### Band gap and mean nearest-neighbour distance across crystals that contain magnesium

This covers 14 crystals that contain magnesium. For each one the table gives band gap and mean nearest-neighbour distance, calculated with vdW-DF in SIESTA.

```
crystal	band gap (eV)	mean nearest-neighbour distance (Å)
LaMg3 (Fm-3m)	0.00	3.277
LiMg (P4/mmm)	0.00	2.998
LiMg (CsCl type)	0.00	2.991
Li2Mg (cubic Laves)	0.00	2.932
MgSe (rock salt)	1.93	2.806
Mg4SiGe (P4/mmm)	0.43	2.795
Mg8Si3Ge (Pm-3m)	0.41	2.790
MgZn2 (cubic Laves)	0.00	2.769
MgZrSeC (P3m1)	1.09	2.243
MgH2 (fluorite)	0.00	2.074
MgH2 (Pbcn)	4.14	1.933
MgTiO3 (P4mm)	2.76	1.908
MgV2O6 (C2/m)	2.47	1.767
Mg2C3 (Pnnm)	1.71	1.709
```

- Crystals with a larger mean nearest-neighbour distance mostly have a smaller band gap. It's a tendency, not a rule.
- MgH2 (fluorite) and MgSe are a counterexample. With 2.806 Å against 2.074 Å, MgSe has the larger mean nearest-neighbour distance. But its band gap is larger: 1.93 eV, against 0.00 eV for MgH2 (fluorite).
- Another case is MgH2 (Pbcn) against Mg2C3. With 1.933 Å against 1.709 Å, MgH2 (Pbcn) has the larger mean nearest-neighbour distance. Even so, its band gap is larger: 4.14 eV for MgH2 (Pbcn) and 1.71 eV for Mg2C3.